In this experiment 11 crystals of space group P4/mmm were calculated with PBEsol in VASP 6.6.1, and their density and volume per atom are set out below. Only the mean atomic mass is not a computed value. It is given by the formula of each crystal.

```
crystal    density (g/cm³)  volume per atom (Å³)  mean atomic mass (u)
CoNiO2                7.12                   8.7                    37
FeNi                  8.80                  10.8                    57
TiO                   3.35                  15.8                    32
LaAl2Ru2B             6.84                  16.4                    68
BAsCl6                2.96                  21.0                    37
InGeCl5               4.10                  21.1                    52
CaBe                  1.93                  21.1                    25
BaPd2As2              7.84                  21.2                   100
Na3Cl                 1.50                  28.8                    26
Ca                    1.61                  41.3                    40
K2ZnI4                3.64                  42.5                    93
```

No crystal in the table exceeds FeNi in density (8.80 g/cm³), and none falls below Na3Cl (1.50 g/cm³). Sorting the table by mean atomic mass shows the density increasing for the most part. A departure from this is found for Ca and TiO. Although the mean atomic mass of Ca is higher (40 u versus 32 u), its density is lower (1.61 g/cm³ versus 3.35 g/cm³). The lower density of Ca compared with TiO, despite its heavier atoms, is explained by the volume per atom: 41.3 Å³ for Ca against 15.8 Å³ for TiO. Dividing the table by whether the crystals contain chlorine gives a mean density of 2.85 g/cm³ for the 3 that do and 5.14 g/cm³ for those that do not.